# Crystals that contain tin: calculated densities of states near the Fermi level

Calculations with PBE in FLEUR MaX-R8.1 have given us the densities of states near the Fermi level of 9 crystals that contain tin, which are set out in the table below. Before these calculations, the crystal structures had been relaxed with PBEsol. The column for mean atomic mass is derived from the formulas alone and required no calculation.

| crystal | structure | DOS within 0.2 eV of the Fermi level (states/eV per atom) | mean atomic mass (u) |
|---|---|---|---|
| AuPdSn2 | P-3m1 | 0.334 | 135.20 |
| Hg2SnTeSe2 | Imm2 | 0.303 | 134.24 |
| SnSb5 | R32 | 0.554 | 121.25 |
| Cu2Ag3AuSn2 | Amm2 | 0.270 | 110.64 |
| Ni2AuSn | Ama2 | 0.651 | 108.27 |
| Cu3AuSn4 | P2/m | 0.319 | 107.81 |
| NiCu4AgSn2 | Amm2 | 0.383 | 82.27 |
| NbFeSn2O6 | P4/mmm | 0.337 | 48.22 |
| Li2Sn | P6_3/mmc | 0.290 | 44.20 |

The highest density of states near the Fermi level in the table belongs to Ni2AuSn (0.651 states/eV per atom), and the lowest to Cu2Ag3AuSn2 (0.270 states/eV per atom). We see no clear relation between the mean atomic mass and the density of states near the Fermi level in this table. The density of states near the Fermi level of Ni2AuSn and of Cu3AuSn4 differs clearly (0.651 states/eV per atom and 0.319 states/eV per atom) even though their mean atomic mass is nearly identical (108.27 u and 107.81 u).

Whether each of these crystals can be prepared is not something the calculations can answer, and a number of them exist only on paper.